### Calculated effective electron mass, effective hole mass and density of crystals that contain phosphorus

The table contains 7 crystals that contain phosphorus. For each crystal it shows the effective electron mass, effective hole mass and density, calculated with GAM in VASP.

```
crystal,electron mass (mₑ),hole mass (mₑ),density (g/cm³)
AgPN2 (I-42d),0.474,1.2,6.026
Cd2GeSnAsP3 (P1),0.054,0.1,4.703
Cd2Ge2AsP3 (C2),0.067,0.1,4.614
GaIn6P7 (R3),0.085,0.2,4.545
MgPbP2 (I-42d),0.099,0.2,4.534
AlIn4P5 (I-4m2),0.117,0.2,4.263
Al5Sb3P2 (R3m),0.159,0.2,3.542
```

When the crystals are compared by effective electron mass, those with a larger effective electron mass mostly also have a larger effective hole mass. The largest effective electron mass in the table belongs to AgPN2 (0.474 mₑ), and the smallest to Cd2GeSnAsP3 (0.054 mₑ).